Calculated values of the Fermi velocity and bulk modulus are presented for 9 crystals that contain gallium. The calculations were carried out with GPAW 26.7.0 at the PBE level.

```
crystal,structure,mean Fermi velocity (×10⁵ m/s),bulk modulus (GPa)
LuGa3,Cu3Au type,8.05,69.23
Ga2CoRu,P4/mmm,3.48,191.01
YGa2,P6/mmm,6.29,72.24
LiGa2Pd,Heusler,10.12,84.84
GaSb,NiAs type,9.01,54.61
GaInTe2,P4/mmm,7.50,41.54
GaInSe2,P4/mmm,7.62,52.78
GaSb,Immm,12.23,54.36
LiGa2Ni,Heusler,9.13,90.52
```

Values of the bulk modulus range from 41.54 GPa for GaInTe2 to 191.01 GPa for Ga2CoRu. Comparison of the Fermi velocity with the bulk modulus reveals no consistent trend across these crystals.